The band gap, lattice parameter c and volume per atom of 11 crystals of space group Cc that contain nitrogen were computed in VASP at the PBE level and are listed here.

```
crystal,band gap (eV),c (Å),volume per atom (Å³)
ScIn2N3,1.255,6.71,15.6
GaIn2N3,0.180,6.55,14.5
Hf3TiN2,0.000,6.06,14.7
YPd3I2N2,0.000,5.92,23.2
Si2PbN4,0.742,5.90,12.1
Hf3RuN2,0.000,5.84,14.2
ZrSi2N4,1.783,5.74,11.0
TiSi2N4,1.810,5.73,10.6
WMoN2,0.000,5.72,10.2
HfSi2N4,1.887,5.72,10.9
TiMoN2,0.000,5.56,9.9
```

Across the table, the band gap says little about the volume per atom. Replacing one element by the next heavier one in its group does not shift the band gap steadily: TiSi2N4 1.810 eV, ZrSi2N4 1.783 eV, HfSi2N4 1.887 eV. Split by whether they contain silicon, the crystals differ in mean band gap: 1.555 eV for those 4, 0.205 eV for the others.